Crystals of space group I-4m2 and their calculated density of states near the Fermi level and net spin moment per atom

The density of states near the Fermi level and net spin moment per atom given below for 6 crystals of space group I-4m2 come from calculations with r2SCAN in the unnamed code.

| crystal | DOS within 0.2 eV of the Fermi level (states/eV per atom) | net moment per atom (μB) |
|---|---|---|
| HfCoNiSi2 | 0.4 | 0.2 |
| TiNbO4 | 0.4 | 0.1 |
| CaCoNiGe2 | 0.4 | 0.2 |
| CaCoNiSn2 | 0.5 | 0.3 |
| VSbO4 | 0.1 | 0.3 |
| NbRuO4 | 0.3 | 0.2 |

The density of states near the Fermi level does not follow the net spin moment per atom in any evident way here. Across the table, the density of states near the Fermi level ranges from 0.1 states/eV per atom for VSbO4 to 0.5 states/eV per atom for CaCoNiSn2.

These calculations do not establish that all the crystals can be made, and some of them exist only on paper.